Below are 8 crystals of space group P2_1/c with their mean nearest-neighbour distance, minimum direct gap, effective hole mass and density. All values are calculated, with HSE06+D3 in VASP.

```
crystal,mean nearest-neighbour distance (Å),minimum direct gap (eV),hole mass (mₑ),density (g/cm³)
GeH3F,1.5746,7.126,2.9,2.295
H2C4NO,1.2173,4.162,2.7,1.540
H4CSN2,1.1412,5.644,2.9,1.329
SiS2,2.1229,4.530,1.6,2.138
H2SeC4N,1.2806,3.722,3.1,2.303
H3C5,1.1605,3.331,1.5,1.396
MgH6C2,1.2156,4.893,1.9,1.208
SnS2,2.3988,3.054,0.8,3.447
```

I find that a larger mean nearest-neighbour distance usually goes with a higher density here. I note SiS2 and H2SeC4N as one departure from the rule. The mean nearest-neighbour distance of SiS2 (2.1229 Å) is larger than that of H2SeC4N (1.2806 Å), and still its density, 2.138 g/cm³, is lower than 2.303 g/cm³. In this table the highest density belongs to SnS2, with 3.447 g/cm³, and the lowest density to MgH6C2, with 1.208 g/cm³.